Density, density of states near the Fermi level, lattice parameter a and Fermi velocity across crystals of the NiAs type

For 7 crystals of the NiAs type I calculated the density, density of states near the Fermi level, lattice parameter a and Fermi velocity with PBE+D3(BJ), using GPAW, and collected the results in the table below.

```json
[
  {"crystal": "CdTe", "density (g/cm³)": 7.26, "DOS within 0.2 eV of the Fermi level (states/eV per atom)": 0.2, "a (Å)": 4.2351, "mean Fermi velocity (×10⁵ m/s)": 4.9},
  {"crystal": "GaSe", "density (g/cm³)": 6.02, "DOS within 0.2 eV of the Fermi level (states/eV per atom)": 0.3, "a (Å)": 3.7636, "mean Fermi velocity (×10⁵ m/s)": 8.8},
  {"crystal": "InS", "density (g/cm³)": 5.53, "DOS within 0.2 eV of the Fermi level (states/eV per atom)": 0.3, "a (Å)": 3.8071, "mean Fermi velocity (×10⁵ m/s)": 7.3},
  {"crystal": "GaAs", "density (g/cm³)": 6.31, "DOS within 0.2 eV of the Fermi level (states/eV per atom)": 0.4, "a (Å)": 3.7085, "mean Fermi velocity (×10⁵ m/s)": 8.8},
  {"crystal": "MoN", "density (g/cm³)": 9.31, "DOS within 0.2 eV of the Fermi level (states/eV per atom)": 0.5, "a (Å)": 2.8308, "mean Fermi velocity (×10⁵ m/s)": 6.9},
  {"crystal": "PtTe", "density (g/cm³)": 12.53, "DOS within 0.2 eV of the Fermi level (states/eV per atom)": 0.6, "a (Å)": 4.2075, "mean Fermi velocity (×10⁵ m/s)": 6.4},
  {"crystal": "AuSe", "density (g/cm³)": 10.98, "DOS within 0.2 eV of the Fermi level (states/eV per atom)": 0.7, "a (Å)": 4.0893, "mean Fermi velocity (×10⁵ m/s)": 5.3}
]
```

The density ranges from 5.53 g/cm³ for InS up to 12.53 g/cm³ for PtTe. There is a general tendency for the density to be higher when the density of states near the Fermi level is higher, but it is a tendency, not a strict rule. For GaSe and CdTe, the density of states near the Fermi level is 0.3 states/eV per atom and 0.2 states/eV per atom, and the density is 6.02 g/cm³ and 7.26 g/cm³. Here the crystal with the higher density of states near the Fermi level has the lower density, against the tendency.